Here 14 crystals of space group R3 that contain oxygen are set side by side by their Debye temperature, mean nearest-neighbour distance and longitudinal speed of sound. Every value was computed with SevenNet-0 using SevenNet.

| crystal | elastic Debye temperature (K) | mean nearest-neighbour distance (Å) | longitudinal speed of sound (km/s) |
|---|---|---|---|
| Mg2GeSnO6 | 561 | 1.979 | 6.91 |
| Cd2GeSnO6 | 353 | 2.021 | 5.32 |
| Ni3SeO6 | 532 | 1.908 | 6.52 |
| Sc2AlGa3In2O12 | 516 | 1.974 | 6.70 |
| HfCd2SnO6 | 414 | 2.109 | 5.55 |
| In3AsO6 | 275 | 2.100 | 4.50 |
| LiInSn2O6 | 417 | 2.078 | 5.45 |
| Mg2HfSnO6 | 519 | 2.052 | 6.45 |
| BaCaScNbO6 | 515 | 2.140 | 6.72 |
| Sc2SnPbO6 | 403 | 2.117 | 5.67 |
| MgZnGe2O6 | 538 | 1.921 | 6.84 |
| Mg2Zn3CdO6 | 398 | 2.011 | 5.92 |
| Li2Ta3NbAg2O12 | 359 | 2.002 | 4.72 |
| ScGa3O6 | 552 | 1.963 | 7.21 |

In3AsO6 has the lowest longitudinal speed of sound in the table (4.50 km/s), and ScGa3O6 the highest (7.21 km/s). In most cases, the crystals with the higher longitudinal speed of sound are also the ones with the higher Debye temperature.

The comparison between Mg2Zn3CdO6 and LiInSn2O6 breaks the pattern. The longitudinal speed of sound is 5.92 km/s for Mg2Zn3CdO6 and 5.45 km/s for LiInSn2O6, but the Debye temperature of Mg2Zn3CdO6, 398 K, is lower than the 417 K found for LiInSn2O6. Taken as a group, the 4 crystals that contain scandium reach an average longitudinal speed of sound of 6.58 km/s, whereas the rest average 5.82 km/s.